Listed below are the distance to the site's neighbours and change in volume per atom of 6 point defects in crystals that contain selenium, each computed at the r2SCAN+D3(BJ) level with the unnamed code.

```
crystal      crystal structure                     defect  mean distance to neighbours (Å)  change in volume (%)
Se                      P3_121                    3.7% Al                           2.4916                 -5.06
Sb2TeSe2                   R3m  P-doped, cell of 35 atoms                           2.8567                 -1.26
Ga2Tl2TeSe3                R3m                   8.33% Sb                           2.6159                  0.02
TiSe5                     Cmcm                      5% Bi                           2.8535                  0.82
Bi2Se3                    R-3m  I-doped, cell of 35 atoms                           3.1977                  2.34
Bi2SeO2                 I4/mmm  I-doped, cell of 25 atoms                           3.6050                  3.24
```

Among these crystals, the change in volume per atom reached its maximum of 3.24 % for I-doped Bi2SeO2 and its minimum of -5.06 % for Se with 3.7% Al. A tendency was seen for the distance to the site's neighbours to be larger in crystals with a larger change in volume per atom. Compared with P-doped Sb2TeSe2, Ga2Tl2TeSe3 with 8.33% Sb had a larger change in volume per atom (0.02 % against -1.26 %) but a smaller distance to the site's neighbours (2.6159 Å against 2.8567 Å), contrary to the trend.